Calculations with SevenNet-0 in SevenNet gave the mean nearest-neighbour distance, elastic constant C13, Young's modulus and formation energy of 12 crystals of space group P3m1, which are collected in the table below.

```
crystal     mean nearest-neighbour distance (Å)  C13 (GPa)  Young's modulus (GPa)  formation energy (eV/atom)
Ti2Si3C5                                 1.9284     144.53                 164.05                       -0.26
TaNbN2                                   1.9621     163.02                 134.43                       -0.79
ZrSi5Ge3C3                               2.0922     108.72                  73.69                        0.09
TaNbN                                    2.1769     197.89                 214.34                       -0.83
ZrHfTiN3                                 2.2137     217.94                 282.76                       -1.75
TiCoNiSi6                                2.3260     121.08                 107.69                       -0.40
AlGa5As5P                                2.4565      38.35                  74.92                       -0.38
MgMn5Se3S3                               2.4830      39.88                  41.83                       -0.59
AlCuIr                                   2.5340     132.55                 132.22                       -0.29
Al3CuAg                                  2.5420      79.18                  23.72                       -0.09
AlAuTe2                                  2.6629      37.05                  24.97                       -0.30
Cd2AsI                                   2.7152       5.59                  16.44                       -0.33
```

The table showed a tendency for the Young's modulus to be higher in crystals where the elastic constant C13 was higher. Compared with AlGa5As5P, Al3CuAg had a higher elastic constant C13, 79.18 GPa against 38.35 GPa, and yet a lower Young's modulus, 23.72 GPa against 74.92 GPa, contrary to the tendency. For the 3 crystals in the table that contain nitrogen, the elastic constant C13 averaged 192.95 GPa. The remaining crystals averaged 78.55 GPa.